Point defects in crystals that contain carbon: calculated defect formation energy and density of states near the Fermi level

The table below lists 9 point defects in crystals that contain carbon together with their defect formation energy and density of states near the Fermi level, all of which were calculated with r2SCAN in VASP.

```
crystal     crystal structure                                                defect  defect formation energy (eV)  DOS within 0.4 eV of the Fermi level (states/eV per atom)
HfMoCN                   P3m1                     N-on-C antisite, cell of 36 atoms                          −1.7                                                       0.36
Si3GeSn2C4                R3m      Ge-on-C antisite (site 3 of 4), cell of 30 atoms                           0.1                                                       0.09
Ti3WC2                   Ima2    C vacancy (next to 4 Ti and 2 W), cell of 23 atoms                           2.4                                                       0.62
W2C                     P-31m                      C interstitial, cell of 28 atoms                           1.4                                                       0.54
Si4GeC3                  Amm2                      C interstitial, cell of 49 atoms                           2.0                                                       0.04
Ti4Al2WC3                 R3m  Al vacancy (next to 6 Al and 6 Ti), cell of 39 atoms                           3.2                                                       0.42
LaBC                     I4mm                           B vacancy, cell of 23 atoms                           0.9                                                       0.40
Ge3C                      R3m      C-on-Ge antisite (next to 3 C), cell of 28 atoms                           2.6                                                       0.18
YB2C2                  P4/mbm                      B interstitial, cell of 41 atoms                           2.5                                                       0.14
```

For this set of crystals, the defect formation energy and the density of states near the Fermi level vary largely independently of one another. The two ends of the table in defect formation energy are the Al vacancy in Ti4Al2WC3, with 3.2 eV, and the N-on-C antisite in HfMoCN, with −1.7 eV, the former having the highest defect formation energy and the latter the lowest defect formation energy. Each defect here is neutral, and its energy is calculated for atoms exchanged with the pure elements.